## On the maximum atomic spin moment and outward shift of the neighbours of point defects in crystals that contain silicon

The following table holds calculated maximum atomic spin moment and outward shift of the neighbours for 6 point defects in crystals that contain silicon. The calculations used PBE and were run in GPAW.

```
crystal   crystal structure                                      defect  max. spin moment of an atom (μB)  mean outward shift of neighbours (Å)
Si3Ge5                 P3m1  Ge vacancy (site 5 of 5), cell of 31 atoms                              0.01                                 −0.15
Si3Ge3N8                P-6  N vacancy (next to 3 Ge), cell of 27 atoms                              0.08                                 −0.11
Si5GeN8                  Pm   N vacancy (site 2 of 8), cell of 27 atoms                              0.22                                 −0.08
Si2GeN4                  Cc   N vacancy (site 1 of 4), cell of 27 atoms                              0.14                                 −0.07
SiC                wurtzite                 C vacancy, cell of 35 atoms                              0.18                                 −0.03
Si2SnC3                  Cm  Si vacancy (site 1 of 4), cell of 23 atoms                              0.00                                  0.47
```

The outward shift of the neighbours ranges from −0.15 Å for the Ge vacancy in Si3Ge5 to 0.47 Å for the Si vacancy in Si2SnC3. The outward shift of the neighbours does not follow the maximum atomic spin moment in any recognisable way within this table.